### Young's modulus, elastic constant C13 and elastic constant C44 across a set of crystals that contain rubidium

For 16 crystals that contain rubidium, we collect here the Young's modulus, elastic constant C13 and elastic constant C44 as calculated with MACE-MPA-0 using MACE 0.3.16.

```
crystal     structure  Young's modulus (GPa)  C13 (GPa)  C44 (GPa)
RbLaRu2O6      P4/mmm                 154.75        140         64
RbRu2BiO6      P4/mmm                 156.59        136         60
RbHf2AlO6      P4/mmm                 209.00         52         54
RbHf2GaO6      P4/mmm                 191.76         52         52
RbHf2InO6      P4/mmm                 174.06         46         45
RbNiP3O9           R3                  70.43         11         35
RbGaSiO4         P6_3                  88.16         33         31
RbScSiO4         P6_3                  57.21         18         19
RbScPBr           R3m                  42.87         26         16
RbGaTe2      P6_3/mmc                  35.29         15         15
RbPb2AsBr2      P-6m2                  28.35         16         13
CsRbH2           R-3m                  22.39         10         11
Rb6BiAs        P4/mmm                  12.79         11          9
RbAu3Se2        P-3m1                   9.61          7          7
Rb3I2Br         P-3m1                  12.81          8          7
CsRbI2           R-3m                  12.98          8          7
```

The highest Young's modulus in the table belongs to RbHf2AlO6 (209.00 GPa), and the lowest to RbAu3Se2 (9.61 GPa). Broadly, crystals with a higher Young's modulus also tend to have a higher elastic constant C44. RbHf2GaO6 does not fit this tendency: its Young's modulus is higher than that of RbLaRu2O6 (191.76 GPa against 154.75 GPa), yet its elastic constant C44 is lower (52 GPa against 64 GPa). A similar case is CsRbI2 compared with Rb6BiAs. Although the Young's modulus of CsRbI2 is higher (12.98 GPa versus 12.79 GPa), its elastic constant C44 is lower, at 7 GPa compared with 9 GPa. The mean Young's modulus is 191.61 GPa among the 3 crystals that contain hafnium and 54.17 GPa among the rest. These calculations cannot show whether all of the crystals here can be made, and a few of them exist only on paper so far.